Effective hole mass and formation energy of crystals of space group P2_1 from calculation

Covered here: 9 crystals of space group P2_1, each with its effective hole mass and formation energy as calculated by PBEsol in VASP.

```
crystal       hole mass (mₑ)  formation energy (eV/atom)
Ir2SbAsS2               0.47                       -0.57
Zn3MoN4                 0.76                       -0.15
ZnCd3Se4                0.18                       -0.58
Na3AsSe2S2              0.82                       -0.72
GeCO4                   4.12                       -1.34
Al2GaInSbAs3            0.12                       -0.26
HfSiO4                  1.73                       -3.12
In4Se3S                 0.25                       -0.48
HfSnS4                  1.13                       -0.88
```

Formation energy and effective hole mass tend to move in opposite directions here: where the formation energy is higher, the effective hole mass is usually smaller. Consider Zn3MoN4 and ZnCd3Se4. Although the formation energy of Zn3MoN4 is higher (-0.15 eV/atom against -0.58 eV/atom), its effective hole mass is larger: 0.76 mₑ against 0.18 mₑ. Zn3MoN4 has the highest formation energy in the table, at -0.15 eV/atom, and HfSiO4 the lowest, at -3.12 eV/atom.